### Elastic constant C13 and minimum optical phonon frequency in crystals of space group R3, calculated values

The elastic constant C13 and minimum optical phonon frequency shown for these 12 crystals of space group R3 come from MACE-MPA-0 calculations run in MACE 0.3.16. The mean atomic mass is not a calculated result but follows from the formula.

| crystal | mean atomic mass (u) | C13 (GPa) | min. optical phonon at Γ (cm⁻¹) |
|---|---|---|---|
| In6SbAs4P | 95.1 | 28.44 | 45 |
| Sc2SnPbO6 | 51.2 | 89.78 | 81 |
| Co3PdSi4 | 49.4 | 156.68 | 123 |
| NbAlCd2S6 | 53.7 | 36.18 | 47 |
| YAlO3 | 32.8 | 73.17 | 154 |
| Ni2CuTeO6 | 40.5 | 109.97 | 114 |
| K2NbBiO6 | 47.6 | 21.52 | 95 |
| Pd4Si3Ge | 72.8 | 98.45 | 69 |
| Ti2GaCuSe6 | 70.3 | 6.81 | 28 |
| Cr2AlSbSe6 | 72.7 | 24.51 | 34 |
| AlInO3 | 38.0 | 60.33 | 138 |
| In4Ni3Pt | 103.8 | 92.62 | 52 |

The highest minimum optical phonon frequency is found for YAlO3 and the lowest for Ti2GaCuSe6, with 154 cm⁻¹ and 28 cm⁻¹. Crystals with a higher minimum optical phonon frequency tend to have a lower mean atomic mass, though not in every case. Compared with Ti2GaCuSe6, In4Ni3Pt has the higher minimum optical phonon frequency (52 cm⁻¹ against 28 cm⁻¹) and still the higher mean atomic mass (103.8 u against 70.3 u). A mean minimum optical phonon frequency of 116 cm⁻¹ holds for the 5 crystals that contain oxygen, and one of 57 cm⁻¹ for the others.